Listed below are 13 point defects in crystals that contain nitrogen together with their maximum shift of a host atom, defect formation energy and outward shift of the neighbours, as calculated with MACE-MPA-0 in MACE.

| crystal | crystal structure | defect | max. shift of a host atom (Å) | defect formation energy (eV) | mean outward shift of neighbours (Å) |
|---|---|---|---|---|---|
| YSc2InN4 | I-4m2 | Sc vacancy (site 1 of 2), +2.25% biaxial strain in the (001) plane, cell of 31 atoms | 0.200 | 7.560 | 0.175 |
| Zr3HfCN3 | R3m | Hf vacancy, cell of 31 atoms | 0.130 | 3.495 | 0.123 |
| Sc3AlN4 | Pm-3m | N vacancy (next to 2 Al and 4 Sc), cell of 31 atoms | 0.185 | 2.397 | 0.115 |
| ScInN2 | P2/m | In vacancy (site 2 of 2), cell of 23 atoms | 0.113 | 2.370 | 0.108 |
| ZrHf5N6 | P2/m | Hf vacancy (site 1 of 3), cell of 23 atoms | 0.100 | 2.370 | 0.093 |
| Zr7HfN8 | C2/m | Zr vacancy (site 1 of 4), cell of 31 atoms | 0.127 | 2.593 | 0.073 |
| YScInN3 | P3m1 | In-on-Sc antisite (site 1 of 2), cell of 36 atoms | 0.087 | 4.502 | 0.060 |
| Ti2CN | P4/mmm | Ti vacancy (next to 4 C and 2 N), +1% biaxial strain in the (001) plane, cell of 31 atoms | 0.055 | 6.430 | 0.048 |
| Zr5HfN6 | P2/m | N vacancy (site 4 of 4), cell of 23 atoms | 0.032 | 2.994 | 0.026 |
| Ti2AlN | P6_3/mmc | Al vacancy, cell of 31 atoms | 0.035 | 2.591 | 0.005 |
| TaNbN2 | Pmm2 | Ta-on-Nb antisite, cell of 32 atoms | 0.022 | -0.050 | -0.021 |
| AlN | wurtzite | N vacancy, −0.5% biaxial strain in the (0001) plane, cell of 35 atoms | 0.083 | 5.347 | -0.074 |
| Ge3N4 | P31c | N vacancy (site 4 of 4), cell of 27 atoms | 0.104 | 1.702 | -0.103 |

In this set, no crystal exceeds the Sc vacancy in YSc2InN4 in outward shift of the neighbours (0.175 Å), and none falls below the N vacancy in Ge3N4 (-0.103 Å). On the whole, the outward shift of the neighbours is larger in crystals whose maximum shift of a host atom is larger, although not in every case. A counterexample is provided by the N vacancy in Ge3N4 and the Ti vacancy in Ti2CN. With a maximum shift of a host atom of 0.104 Å, the N vacancy in Ge3N4 lies above the Ti vacancy in Ti2CN at 0.055 Å, but its outward shift of the neighbours, at -0.103 Å, is smaller than the 0.048 Å found for the Ti vacancy in Ti2CN. Likewise, the N vacancy in AlN and the N vacancy in Zr5HfN6 do not follow the general pattern: the maximum shift of a host atom is larger for the N vacancy in AlN (0.083 Å) than for the N vacancy in Zr5HfN6 (0.032 Å), while the outward shift of the neighbours is smaller for the N vacancy in AlN (-0.074 Å) than for the N vacancy in Zr5HfN6 (0.026 Å). If we separate out the 4 crystals that contain scandium, their mean outward shift of the neighbours comes to 0.114 Å, while the rest average 0.019 Å.